Table of Young's modulus and maximum zone-centre phonon frequency without LO shift for crystals that contain platinum

The following table holds calculated Young's modulus and maximum zone-centre phonon frequency without LO shift for 19 crystals that contain platinum. The calculations used PET-OMat-S and were run in UPET.

```
crystal      structure  Young's modulus (GPa)  max. phonon at Γ, no LO shift (cm⁻¹)
NiPtW             Imm2                  286.5                                 220.2
CoNiPdPtSi8        R3m                   97.0                                 390.9
Ti2Al3PtRu4        R3m                  274.5                                 319.7
Ni3PtGe4            Pm                  126.4                                 266.2
PtIrSi2         Pmn2_1                  248.6                                 445.4
FeNi3CuPt3       P-4m2                  201.2                                 251.5
Fe3CoPt4          C2/m                  231.8                                 236.2
FeNi6Pt          Fm-3m                  239.8                                 286.4
Co2NiPt           P3m1                  238.2                                 292.3
CoNiPt2             Cm                  211.4                                 228.1
MnNi2Pt3          P2/m                  233.3                                 260.5
CoNiPt2Ge4          Pm                  150.1                                 269.6
Al6Co2Pt          Immm                   96.0                                 333.3
Co5Pt3Si8           Cm                  206.7                                 427.0
Cd3CoAgPt3        P4mm                  101.6                                 174.2
Fe9NiPdPt           Pm                  116.6                                 280.3
Ti2TaPt3Rh6       Pmm2                  350.5                                 252.2
Fe5Cu4Pt        P4/mmm                  187.3                                 259.1
Pd3Pt2IrSi3         Pm                  142.8                                 385.5
```

The maximum zone-centre phonon frequency without LO shift ranges from 174.2 cm⁻¹ for Cd3CoAgPt3 to 445.4 cm⁻¹ for PtIrSi2. The maximum zone-centre phonon frequency without LO shift does not follow the Young's modulus in any recognisable way within this table. The 4 crystals that contain silicon have a mean maximum zone-centre phonon frequency without LO shift of 412.2 cm⁻¹, the others one of 262.0 cm⁻¹.